This file holds Fermi velocity and density of states near the Fermi level for 13 crystals of two elements. The values come from optB86b-vdW calculations run in VASP. Before these calculations, all structures had been relaxed with PBEsol. The column for mean atomic mass is taken from the formula. No calculation was needed for it.

```
crystal   structure  mean atomic mass (u)  mean Fermi velocity (×10⁵ m/s)  DOS within 0.2 eV of the Fermi level (states/eV per atom)
ScS       rock salt                 38.51                             7.4                                                      0.511
FeNi           R-3m                 57.27                             3.4                                                      0.937
NiRu           R-3m                 79.88                             3.7                                                      1.306
CoRu           Cmcm                 80.00                             2.5                                                      1.288
NiRh           R-3m                 80.80                             3.1                                                      1.854
PdSe      NiAs type                 92.70                             4.9                                                      0.466
WB             Cmcm                 97.33                             6.7                                                      0.396
AlW            Cmcm                105.41                             3.9                                                      0.620
InPd      CsCl type                110.62                            10.2                                                      0.358
TiIr           Pmma                120.04                             4.1                                                      0.851
TaMo2          Fmmm                124.28                             7.8                                                      0.510
WMo2           Fmmm                125.25                             7.3                                                      0.580
MnPt3    Cu3Au type                160.04                             4.1                                                      0.806
```

The table shows a trend. Where the Fermi velocity is higher, the density of states near the Fermi level is mostly lower. One exception is ScS. It has a higher Fermi velocity than PdSe (7.4 ×10⁵ m/s against 4.9 ×10⁵ m/s), but its density of states near the Fermi level is higher (0.511 states/eV per atom against 0.466 states/eV per atom). InPd has the highest Fermi velocity in the table, 10.2 ×10⁵ m/s. CoRu has the lowest Fermi velocity, 2.5 ×10⁵ m/s. 3 crystals in the table contain nickel. Their mean Fermi velocity is 3.4 ×10⁵ m/s, against 5.9 ×10⁵ m/s for the rest.